Consider the 13 crystals that contain tantalum in the table below, whose electron–phonon coupling constant and volume per atom have been obtained from PBEsol calculations run in the unnamed code.

```
crystal,structure,electron–phonon coupling λ,volume per atom (Å³)
TiTaV2Si4,Pmm2,0.394,13.981
TaPd3,P6_3/mmc,0.310,14.961
TaNi3,P6_3/mmc,0.338,11.879
TaNi2Si2,I4/mmm,0.350,12.587
TaAu,P4/mmm,0.476,16.979
TaNi,P4/nmm,0.323,14.072
Ta3Nb,Fm-3m,1.014,17.630
TaIr3,P6_3/mmc,0.206,14.636
TaPt,P4/mmm,0.342,15.874
TaPd2,Immm,0.440,15.271
Ta3Mo,Fm-3m,0.621,16.939
TaPt,P4/nmm,0.388,16.434
TaPd,P4/nmm,0.391,16.111
```

If we order the crystals by electron–phonon coupling constant, the volume per atom mostly increases along the list, so a larger electron–phonon coupling constant tends to come with a larger volume per atom. One exception is TiTaV2Si4 compared with TaPt (P4/mmm). Its electron–phonon coupling constant of 0.394 exceeds the 0.342 of TaPt (P4/mmm), while its volume per atom of 13.981 Å³ is smaller than the 15.874 Å³ of TaPt (P4/mmm). The electron–phonon coupling constant ranges from 0.206 for TaIr3 up to 1.014 for Ta3Nb.